For 11 point defects in crystals that contain niobium, the table gives the maximum shift of a host atom, outward shift of the neighbours and defect formation energy. The values come from calculations with SevenNet-0, carried out in SevenNet.

| crystal | crystal structure | defect | max. shift of a host atom (Å) | mean outward shift of neighbours (Å) | defect formation energy (eV) |
|---|---|---|---|---|---|
| TaNbO5 | Pmc2_1 | Nb-on-Ta antisite, cell of 28 atoms | 0.0 | 0.01 | 1.0 |
| NbAlFe2 | Heusler | Nb vacancy, cell of 31 atoms | 0.0 | -0.02 | 3.8 |
| ZrHf3Nb2N6 | P3m1 | N vacancy (site 1 of 6), cell of 35 atoms | 0.1 | 0.01 | 3.4 |
| NbP | I4_1md | P-on-Nb antisite, cell of 36 atoms | 0.1 | -0.01 | 4.5 |
| Nb2AsP | Imm2 | As vacancy, +2% biaxial strain in the (001) plane, cell of 35 atoms | 0.1 | -0.03 | 2.5 |
| TaNbVN3 | P-6 | V vacancy, cell of 35 atoms | 0.1 | 0.09 | 2.8 |
| Y2TaNbO8 | C2 | Nb-on-Y antisite (site 2 of 2), cell of 24 atoms | 0.1 | -0.06 | 5.4 |
| NbCo4Pt | F-43m | Pt-on-Co antisite, cell of 24 atoms | 0.2 | 0.11 | -0.4 |
| K2TaNbO6 | Fm-3m | K vacancy, cell of 39 atoms | 0.2 | 0.02 | 3.2 |
| TiNbPb2O6 | P4/mmm | Pb vacancy, cell of 29 atoms | 0.3 | 0.05 | -1.6 |
| Hf3NbO8 | I-42m | O vacancy (4-fold site), cell of 23 atoms | 0.3 | -0.16 | 5.1 |

- The outward shift of the neighbours ranges from -0.16 Å for the O vacancy in Hf3NbO8 to 0.11 Å for the Pt-on-Co antisite in NbCo4Pt.
- On the whole, the crystals with the larger outward shift of the neighbours are those with the lower defect formation energy.
- The N vacancy in ZrHf3Nb2N6 and the As vacancy in Nb2AsP form an exception. The outward shift of the neighbours of the N vacancy in ZrHf3Nb2N6 (0.01 Å) is larger than that of the As vacancy in Nb2AsP (-0.03 Å). Even so, the defect formation energy of the N vacancy in ZrHf3Nb2N6 (3.4 eV) is higher than that of the As vacancy in Nb2AsP (2.5 eV).
- The comparison of the V vacancy in TaNbVN3 and the Nb-on-Ta antisite in TaNbO5 likewise runs against the tendency. The V vacancy in TaNbVN3 has an outward shift of the neighbours of 0.09 Å, which is larger than the 0.01 Å of the Nb-on-Ta antisite in TaNbO5. Its defect formation energy of 2.8 eV is nevertheless higher than the 1.0 eV of the Nb-on-Ta antisite in TaNbO5.

The defects are taken as neutral. Any atom added or removed is exchanged with its pure element.